We report here the mean nearest-neighbour distance, bulk modulus, Poisson's ratio and minimum optical phonon frequency of 15 crystals that contain europium, each calculated with PET-OMat-S in UPET 0.3.1.

```
crystal     structure  mean nearest-neighbour distance (Å)  bulk modulus (GPa)  Poisson's ratio  min. optical phonon at Γ (cm⁻¹)
EuB6            Pm-3m                               1.8682                 147           0.2525                            72.95
EuGeN2           P3m1                               2.0173                  83           0.4260                            93.79
LaEuTi2O6      P4/mmm                               2.1314                 175           0.2912                            39.32
EuSnN2           P3m1                               2.1715                  83           0.3952                            76.96
EuMnO2           R-3m                               2.3703                 110           0.3298                            93.27
EuPd2Ge2       P4/nmm                               2.6814                  90           0.3794                            54.64
Ba2EuSi6        P-3m1                               2.6948                  53           0.2616                            62.98
KEuZn5Pd5        Cmm2                               2.6970                  78           0.3011                            47.99
Eu2AlPd2         Fdd2                               2.7913                  58           0.3219                            59.60
SrEuMg4Sb4       P2/m                               2.9828                  37           0.2206                            62.78
Eu2MnCrSb4       Imm2                               2.9872                  23           0.0630                            23.94
Eu2MnCrBi4       Imm2                               3.1208                  33           0.2188                            40.83
EuPbTe2          R-3m                               3.2934                  36           0.2750                            45.86
NaEuInHg       P4/nmm                               3.3101                  25           0.2884                            14.72
Eu2AlHg       Heusler                               3.3368                  34           0.2528                            62.31
```

At 175 GPa, the bulk modulus of LaEuTi2O6 is the highest in the table. That of Eu2MnCrSb4, 23 GPa, is the lowest. There is a clear tendency for the mean nearest-neighbour distance to be smaller in crystals whose bulk modulus is higher. For Eu2AlHg and Eu2MnCrSb4, the trend does not hold: the bulk modulus is 34 GPa for Eu2AlHg and 23 GPa for Eu2MnCrSb4, whereas the mean nearest-neighbour distance is 3.3368 Å and 2.9872 Å, respectively, so the mean nearest-neighbour distance of Eu2AlHg is larger.